Crystals of space group P3m1: net spin moment per atom and Fermi velocity

This table holds net spin moment per atom and Fermi velocity of 7 crystals of space group P3m1. Each value is a WC result from SIESTA. All crystals were relaxed with PBEsol first.

| crystal | net moment per atom (μB) | mean Fermi velocity (×10⁵ m/s) |
|---|---|---|
| GaCuO2 | 0.00 | 1.24 |
| FeMoSbP | 0.27 | 2.39 |
| FeMoBiP | 0.34 | 2.52 |
| VMnAsP | 0.42 | 2.31 |
| VMnPbAs | 0.78 | 1.79 |
| VMnSbAs | 0.95 | 2.04 |
| VMnBiAs | 1.00 | 2.15 |

The Fermi velocity ranges from 1.24 ×10⁵ m/s for GaCuO2 to 2.52 ×10⁵ m/s for FeMoBiP. No clear link between Fermi velocity and net spin moment per atom appears here. Averaged over the 3 crystals that contain phosphorus, the Fermi velocity comes to 2.41 ×10⁵ m/s. Over the others it comes to 1.80 ×10⁵ m/s.